# Density and heat capacity at 300 K calculated for crystals of space group Pm-3m that contain hydrogen

Here we turn to 9 crystals of space group Pm-3m that contain hydrogen, whose density and heat capacity at 300 K were calculated with PBEsol. All calculations were made in VASP, and the table below sets out the results.

```
crystal  density (g/cm³)  isobaric heat capacity at 300 K (J/(K·mol of atoms))
Ti3NbH8             4.73                                                  9.42
TiNb3H8             6.18                                                  9.47
LuTi3H8             5.87                                                  9.78
Lu3TiH8             8.65                                                 10.40
Na4HF3              2.46                                                 21.98
K4H3Cl              1.58                                                 22.22
K4HF3               2.32                                                 23.25
Cs4HF3              4.53                                                 24.32
K4HCl3              1.87                                                 25.20
```

As a broad tendency, the crystals with the higher density are those with the lower heat capacity at 300 K, but the tendency admits exceptions. One departure from the rule is found in Lu3TiH8, whose density of 8.65 g/cm³ is higher than the 4.73 g/cm³ of Ti3NbH8, while its heat capacity at 300 K of 10.40 J/(K·mol of atoms) is higher than the 9.42 J/(K·mol of atoms) of Ti3NbH8. The comparison of Cs4HF3 with K4H3Cl likewise runs against the trend. The density of Cs4HF3 is higher (4.53 g/cm³ versus 1.58 g/cm³), but its heat capacity at 300 K of 24.32 J/(K·mol of atoms) is higher than the 22.22 J/(K·mol of atoms) of K4H3Cl. The density spans a range from 1.58 g/cm³ for K4H3Cl up to 8.65 g/cm³ for Lu3TiH8.